# Crystals that contain indium: density, minimum optical phonon frequency, effective electron mass and shear modulus

This table lists 7 crystals that contain indium. For each one it gives the density, minimum optical phonon frequency, effective electron mass and shear modulus. All values were calculated with PBEsol in the unnamed code.

| crystal | structure | density (g/cm³) | min. optical phonon at Γ (cm⁻¹) | electron mass (mₑ) | shear modulus (GPa) |
|---|---|---|---|---|---|
| Sc2Al2InN5 | C2/m | 5.27 | 160.7 | 0.6 | 140.23 |
| GaInO3 | R3c | 7.00 | 133.2 | 0.2 | 75.58 |
| YInO3 | R3c | 6.20 | 136.7 | 0.4 | 56.95 |
| ScAlIn2N4 | Cm | 5.39 | 92.7 | 0.2 | 56.68 |
| ScIn5N6 | P31m | 6.38 | 89.3 | 0.1 | 50.41 |
| LiIn2AgTe4 | I-4 | 5.43 | 33.8 | 0.1 | 12.16 |
| InBiF4 | Cmmm | 5.21 | -63.6 | 0.7 | 7.15 |

Which crystal has the highest density? That's GaInO3, at 7.00 g/cm³. The lowest belongs to InBiF4, at 5.21 g/cm³. Put the density next to the effective electron mass. Mostly, when one goes up, the other goes down. But look at GaInO3 and LiIn2AgTe4. GaInO3 has the higher density, 7.00 g/cm³ against 5.43 g/cm³. Yet its effective electron mass is larger: 0.2 mₑ against 0.1 mₑ. Here are the phonon frequencies. Watch for negative values. Each one marks an imaginary frequency. That tells us this form of the structure is not stable.